The table lists the volume per atom and minimum direct gap of 11 crystals of space group P3m1 that contain chlorine, calculated with PBE+D3(BJ) in GPAW 26.7.0. The column of mean atomic mass is derived from the formula alone and involves no calculation.

| crystal | volume per atom (Å³) | minimum direct gap (eV) | mean atomic mass (u) |
|---|---|---|---|
| CuBiSbCl | 29.42 | 0.7 | 107 |
| CuBiAsCl | 26.78 | 0.7 | 96 |
| NaSbI2Cl2 | 30.70 | 1.6 | 78 |
| CuSbPCl | 20.42 | 0.8 | 63 |
| SnNCl | 18.42 | 0.9 | 56 |
| TiAsCl | 20.34 | 0.9 | 53 |
| ZrPCl | 22.76 | 1.9 | 53 |
| CuAsPCl | 18.25 | 0.6 | 51 |
| Na2CuBr2Cl | 21.90 | 1.6 | 51 |
| Li2CuBr2Cl | 18.30 | 2.2 | 45 |
| CaClF | 20.13 | 5.0 | 32 |

Of all entries, NaSbI2Cl2 has the largest volume per atom (30.70 Å³) and CuAsPCl the smallest (18.25 Å³). A higher mean atomic mass is, as a rule, accompanied by a larger volume per atom.

Compare SnNCl and Na2CuBr2Cl: the mean atomic mass is 56 u for SnNCl and 51 u for Na2CuBr2Cl, while the volume per atom is 18.42 Å³ and 21.90 Å³. So the crystal with the higher mean atomic mass here has the smaller volume per atom. Of the crystals, 3 contain antimony. Their mean volume per atom is 26.85 Å³, compared with 20.86 Å³ for the remainder.